# The lattice parameters a of crystals of space group P-43m that contain arsenic

The values in the table below are the lattice parameters a of 16 crystals of space group P-43m that contain arsenic, calculated with PBE using VASP. I included the mean atomic mass, though it comes from the formula alone and not from the calculations.

| crystal | a (Å) | mean atomic mass (u) |
|---|---|---|
| B4As3N | 4.5396 | 35.3 |
| Al4AsN3 | 4.7378 | 28.1 |
| B3As4 | 4.7814 | 47.4 |
| SiAs4 | 4.7859 | 65.6 |
| Ga4AsN3 | 4.8627 | 49.5 |
| AlB3As4 | 5.0733 | 44.9 |
| Al3BAs4 | 5.5105 | 48.9 |
| Ga3BAs4 | 5.5195 | 65.0 |
| Nb3As4 | 5.5227 | 82.6 |
| SiAs5 | 5.5331 | 67.1 |
| Ga4BAs3 | 5.5388 | 64.3 |
| Al3InAs4 | 5.8386 | 61.9 |
| In3BAs4 | 5.8449 | 81.9 |
| Ga3InAs4 | 5.8661 | 78.0 |
| Hf3As4 | 5.8691 | 119.3 |
| ScAl3As4 | 5.8694 | 53.2 |

The lattice parameter a follows the mean atomic mass fairly well, in the sense that crystals whose mean atomic mass is higher mostly have a larger lattice parameter a too. Nb3As4 and ScAl3As4 go against the trend. With a mean atomic mass of 82.6 u, Nb3As4 lies above ScAl3As4 at 53.2 u, while its lattice parameter a is smaller, at 5.5227 Å against 5.8694 Å.